# Results for crystals of space group R3m: elastic constant C44, density, bulk modulus and mean nearest-neighbour distance

For 10 crystals of space group R3m I calculated the elastic constant C44, density, bulk modulus and mean nearest-neighbour distance with MACE-MPA-0, using MACE. The results are in the table.

| crystal | C44 (GPa) | density (g/cm³) | bulk modulus (GPa) | mean nearest-neighbour distance (Å) |
|---|---|---|---|---|
| Ni2PdPt | 63 | 12.89 | 201.9 | 2.54 |
| Ni2Pd2Pt3 | 50 | 15.00 | 205.6 | 2.65 |
| MgSeO | 14 | 4.02 | 90.2 | 2.19 |
| Al3Ga2SbAs4 | 27 | 4.35 | 68.2 | 2.49 |
| YTaNi2Sn2 | 57 | 8.81 | 114.4 | 2.56 |
| Al5AsP3N | 36 | 2.76 | 96.9 | 2.24 |
| Ge4SeS7 | 27 | 4.05 | 59.9 | 2.44 |
| Al4SbAs2P | 30 | 3.56 | 75.5 | 2.46 |
| Al2NiAg | 35 | 6.08 | 103.2 | 2.59 |
| AlNi2AuSb2 | 32 | 8.83 | 97.9 | 2.57 |

In terms of elastic constant C44, Ni2PdPt was at the top with 63 GPa and MgSeO at the bottom with 14 GPa. There was a general tendency for a higher elastic constant C44 to go with a higher bulk modulus. One exception was Al3Ga2SbAs4: its elastic constant C44 was higher than that of MgSeO (27 GPa against 14 GPa), yet its bulk modulus was lower (68.2 GPa against 90.2 GPa).